### Computed change in volume per atom, distance to the site's neighbours and maximum gap near the Fermi level of point defects in crystals that contain silicon

The table below lists the change in volume per atom, distance to the site's neighbours and maximum gap near the Fermi level of 6 point defects in crystals that contain silicon, calculated with WC in SIESTA 5.4.2.

| crystal | crystal structure | defect | change in volume (%) | mean distance to neighbours (Å) | max. gap near the Fermi level (eV) |
|---|---|---|---|---|---|
| SiO2 | C2 | Al-doped, cell of 24 atoms | 0.9 | 1.76 | 6.0 |
| Si3N4 | P6_3/m | 6.25% C | 1.4 | 1.81 | 2.8 |
| SiC | P6_3mc | 6.25% B | -2.0 | 1.77 | 2.0 |
| HfTi2SiO8 | Pm | 6.25% F | 1.4 | 2.18 | 1.9 |
| La3Si2N3O4 | Immm | 25% F | 4.2 | 2.67 | 0.7 |
| SiGe | Amm2 | 6.25% Sb, +1.5% biaxial strain in the (10-10) plane | 0.9 | 2.63 | 0.2 |

- Of all the crystals here, La3Si2N3O4 with 25% F has the largest distance to the site's neighbours (2.67 Å), while Al-doped SiO2 has the smallest (1.76 Å).
- As a rule, a larger maximum gap near the Fermi level goes with a smaller distance to the site's neighbours in this table, with some exceptions.
- Si3N4 with 6.25% C and SiC with 6.25% B go against this. The maximum gap near the Fermi level of Si3N4 with 6.25% C is larger (2.8 eV against 2.0 eV), but its distance to the site's neighbours is larger than that of SiC with 6.25% B (1.81 Å against 1.77 Å).